We calculated the volume per atom, formation energy and density of states near the Fermi level of 11 crystals that contain bismuth. The method was PBE, and the program was VASP. The results are in the table. The mean atomic mass in the table followed directly from each formula. A calculation of this kind says nothing on whether a crystal can be made. Some of these are known only on paper.

| crystal | structure | volume per atom (Å³) | formation energy (eV/atom) | mean atomic mass (u) | DOS within 0.2 eV of the Fermi level (states/eV per atom) |
|---|---|---|---|---|---|
| Ca2TaBiO6 | P4/mmm | 15.24 | −2.16 | 56.6 | 0.10 |
| ScTiBi2O6 | R3 | 13.27 | −2.18 | 60.7 | 0.24 |
| Be3BiSb | Pmm2 | 19.91 | 0.43 | 71.6 | 0.12 |
| Ni3Cu2AgBi2 | Pmm2 | 16.29 | 0.16 | 103.6 | 0.63 |
| AgBiSe2 | P4/mmm | 25.46 | −0.17 | 118.7 | 0.27 |
| In2Ag2Bi | P3m1 | 25.54 | 0.04 | 130.9 | 0.41 |
| NbMnBi2 | P-3m1 | 23.75 | 0.30 | 141.5 | 0.54 |
| BaLaBi2Sb2 | Cm | 36.03 | −0.61 | 156.3 | 0.63 |
| Hf6BiSb | P-6m2 | 22.10 | −0.10 | 175.2 | 1.22 |
| LaHf3Bi5 | P-62m | 40.77 | 0.27 | 191.0 | 0.53 |
| Bi4Sb | I4/mmm | 30.77 | 0.15 | 191.5 | 0.65 |

We saw a tendency in the table. Where the mean atomic mass was higher, the volume per atom was mostly larger too. An exception appeared with Hf6BiSb. Its mean atomic mass of 175.2 u exceeded the 130.9 u of In2Ag2Bi. Its volume per atom of 22.10 Å³ was nonetheless smaller than that of In2Ag2Bi, which was 25.54 Å³. The volume per atom was largest for LaHf3Bi5 (40.77 Å³) and smallest for ScTiBi2O6 (13.27 Å³).